Using PySCF and HSE06, we determined the band gaps of 8 crystals that contain cadmium. The table summarizes these results. The calculations were carried out on structures relaxed with PBE. Unlike the other columns, the mean atomic mass was derived from the formula rather than calculated.

| crystal | mean atomic mass (u) | band gap (eV) |
|---|---|---|
| CdS (wurtzite) | 72 | 1.882 |
| Cd4SeS3 (Amm2) | 78 | 1.473 |
| Cd2SeS (P3m1) | 84 | 1.349 |
| Cd3HgSeS3 (Pm) | 89 | 1.142 |
| Cd2TeS (P3m1) | 96 | 0.580 |
| CdHgSeS (P3m1) | 106 | 0.387 |
| Cd2TeSe (P-4m2) | 108 | 0.988 |
| Cd2Pb2Te2SeS (Pm) | 126 | 0.839 |

The calculations placed CdS at the top of the range in band gap, with 1.882 eV, and CdHgSeS at the bottom, with 0.387 eV. The data showed a general tendency for the band gap to be smaller where the mean atomic mass was higher. Against this tendency, the mean atomic mass of Cd2TeSe (108 u) exceeded that of Cd2TeS (96 u), while the band gap of Cd2TeSe, at 0.988 eV, was larger than that of Cd2TeS, at 0.580 eV.